We look at 12 crystals that contain sulfur in this table. The minimum direct gaps were calculated with revPBE, using PySCF 2.15.1. The geometry of each crystal was relaxed earlier, using PBE. Unlike the other columns, the mean atomic mass depends only on the formula.

| crystal | structure | mean atomic mass (u) | minimum direct gap (eV) |
|---|---|---|---|
| Zn2Pb2Se3S | Pm | 101.8 | 0.63 |
| Hg2Pb2Se3S | Pm | 135.6 | 0.55 |
| Cd4SeS3 | Pmm2 | 78.1 | 0.92 |
| Cd3SeS2 | P3m1 | 80.1 | 0.77 |
| TaAu3Se3S | R3m | 130.1 | 0.99 |
| Ge2TeS | Cm | 76.2 | 0.76 |
| Ag6TeSCl2 | C2 | 87.8 | 0.58 |
| Tl9Sb2AsS9 | P3m1 | 116.5 | 1.56 |
| NbAu3Se3S | R3m | 119.1 | 1.11 |
| Cd2Pb2Se3S | Pm | 113.5 | 0.61 |
| Ag6TeSI2 | C2 | 106.1 | 0.62 |
| Ag6TeSBr2 | C2 | 96.7 | 0.52 |

Knowing the minimum direct gap of a crystal in this table does not tell you much about its mean atomic mass. Look at Zn2Pb2Se3S 0.63 eV, Cd2Pb2Se3S 0.61 eV, Hg2Pb2Se3S 0.55 eV. One element goes down the group, and the minimum direct gap drops step by step. Tl9Sb2AsS9 has the largest minimum direct gap in the table, at 1.56 eV. Ag6TeSBr2 has the smallest minimum direct gap, at 0.52 eV.